The following table gathers the density, band gap and mean nearest-neighbour distance of 8 crystals that contain scandium. All values come from calculations with PBE, carried out in VASP.

| crystal | structure | density (g/cm³) | band gap (eV) | mean nearest-neighbour distance (Å) |
|---|---|---|---|---|
| ScCdGe | P6_3mc | 6.3 | 0.000 | 2.842 |
| Sc2TaNbRu4Si4 | Pm | 7.9 | 0.000 | 2.535 |
| Sc3CuAu2Si3 | Amm2 | 7.4 | 0.000 | 2.584 |
| Y3Sc2AlN6 | P2/m | 5.1 | 0.238 | 2.278 |
| Sc4In2BN7 | Imm2 | 5.3 | 0.409 | 2.095 |
| LuYSc2O6 | I-42m | 6.0 | 3.061 | 2.105 |
| Sc2O3 | P-3m1 | 4.1 | 3.398 | 2.116 |
| LuScO3 | R-3 | 6.9 | 4.407 | 2.112 |

Among the crystals, 3 contain oxygen. Their band gap averages 3.622 eV, and that of the others averages 0.129 eV. We can see a general tendency here: where the band gap is larger, the mean nearest-neighbour distance is mostly smaller. The tendency does not hold for Sc2O3 and Sc4In2BN7. With a larger band gap (3.398 eV against 0.409 eV), Sc2O3 still has a larger mean nearest-neighbour distance (2.116 Å against 2.095 Å).